Table of work function and net spin moment per atom for films with (001) faces

We ran PBEsol calculations in GPAW for 9 films with (001) faces. The table shows the resulting work function and net spin moment per atom. Before these calculations, all structures had been relaxed with PBE.

```
crystal       crystal structure                     film  work function (eV)  net moment per atom (μB)
Fe(001)                     bcc                   18.5 Å                 4.0                     2.344
Ta2Fe(001)                    –  10 Å, Fe at the surface                 4.3                     0.564
Co(001)                   Fd-3m                    7.6 Å                 3.6                     1.776
FeB(001)                   Pnma                    4.0 Å                 4.7                     0.989
Ti2In3(001)                   –  12 Å, Ti at the surface                 3.8                     0.439
Ni(001)                     fcc                    8.8 Å                 5.0                     0.682
In3Fe2(001)                   –  12 Å, Fe at the surface                 3.9                     0.869
Sr2CrO4(001)             I4/mmm                    6.4 Å                 2.6                     0.284
Ti2FeS4(001)               C2/m                    5.3 Å                 4.6                     0.421
```

Sorting by net spin moment per atom does not bring any clear order into the work function. The largest net spin moment per atom in the table belongs to Fe(001), at 2.344 μB. The smallest belongs to Sr2CrO4(001), at 0.284 μB.